The following table gives calculated formation energy, volume per atom and density for 6 crystals that contain silver. The calculations used PBEsol and were carried out in SIESTA. The mean atomic mass is listed for reference only. It is taken from the formula and was not calculated.

```
crystal       structure  mean atomic mass (u)  formation energy (eV/atom)  volume per atom (Å³)  density (g/cm³)
Al4NiAg3             R3                  61.3                     -0.1613                15.197              6.7
CoCu2Ag3Sn2         R3m                  93.4                      0.2154                16.244              9.5
Ag3Rh        Cu3Au type                 106.6                      0.2453                15.927             11.1
AgPd2Sn            Pmm2                 109.9                     -0.3494                16.456             11.1
InAg               R-3m                 111.3                      0.0349                20.120              9.2
Ag3Au             P-3m1                 130.1                     -0.0162                16.913             12.8
```

The largest volume per atom in the table belongs to InAg, and the smallest volume per atom belongs to Al4NiAg3. Sorting by volume per atom and by mean atomic mass gives broadly similar orders, since crystals with a larger volume per atom tend to have a higher mean atomic mass. When CoCu2Ag3Sn2 and Ag3Rh are compared, the tendency is reversed: CoCu2Ag3Sn2 has the larger volume per atom, 16.244 Å³ against 15.927 Å³, yet its mean atomic mass is lower, 93.4 u against 106.6 u.